## Table of lattice parameter c and transverse speed of sound for crystals of space group C2/m that contain nitrogen

Using VASP with PBEsol, the lattice parameter c and transverse speed of sound were computed for 8 crystals of space group C2/m that contain nitrogen. The table below summarises the results.

| crystal | c (Å) | transverse speed of sound (km/s) |
|---|---|---|
| Zn3Si2GeN6 | 5.2510 | 4.27 |
| Ca2MgC3N6 | 5.2544 | 3.09 |
| YSc2Al3N6 | 5.2614 | 5.60 |
| Sc2GaIn3N6 | 5.5182 | 3.92 |
| ScGaIn4N6 | 5.5991 | 3.61 |
| YSc2InN4 | 5.6206 | 4.56 |
| YScIn2N4 | 5.7818 | 3.73 |
| Sc4InN5 | 7.8006 | 5.16 |

No clear relation between the lattice parameter c and the transverse speed of sound was apparent in this table.